### Calculated change in volume per atom and distance to the site's neighbours for point defects in crystals that contain silicon

All values in the following table come from SevenNet-0 calculations in SevenNet 0.13.0 and give the change in volume per atom and distance to the site's neighbours of 16 point defects in crystals that contain silicon.

```
crystal     crystal structure                                                              defect  change in volume (%)  mean distance to neighbours (Å)
Ti2Si3C5                 P3m1                                                              25% Nb                 0.891                             2.09
Cd2Si2As3P                 C2                                          Hg-doped, cell of 32 atoms                 0.102                             2.67
Si3Ge4Sn                 P3m1                                          Mn-doped, cell of 32 atoms                 0.319                             2.38
TiSiO4                   Cmmm                                          Ag-doped, cell of 24 atoms                 6.255                             2.13
Ru4Si3Ge                   R3                                          In-doped, cell of 32 atoms                 1.187                             2.84
Ti7Nb3Si6               P-62m                                                            7.14% Ta                 0.609                             2.65
TiSiC2                   P3m1                                          Nb-doped, cell of 32 atoms                 0.677                             2.07
Pt2SiGe                  Pmma                                          Sn-doped, cell of 32 atoms                 1.886                             2.70
Si3N4                   I-43d                                                             3.12% C                 0.530                             1.76
Zr2SiGe                P2_1/m                                                            6.25% Nb                -0.808                             2.81
YNi2Si2                I4/mmm                                                              25% Cu                 1.438                             2.37
Si3Ge                    P3m1                                           P-doped, cell of 64 atoms                -0.204                             2.38
Si2PbC3                P6_3mc                                           N-doped, cell of 36 atoms                -0.380                             1.79
LaRu2Si2               I4/mmm                                          Ge-doped, cell of 25 atoms                 0.722                             2.51
SiO2                 P4_2/mnm  P-doped, −3.6% biaxial strain in the (001) plane, cell of 24 atoms                 7.101                             2.07
PtSi                     Pnma                                                            12.5% Zr                 3.505                             2.87
```

Looking at the distance to the site's neighbours, the values span from 1.76 Å for Si3N4 with 3.12% C to 2.87 Å for PtSi with 12.5% Zr. We could not find any clear connection between the change in volume per atom and the distance to the site's neighbours in these crystals.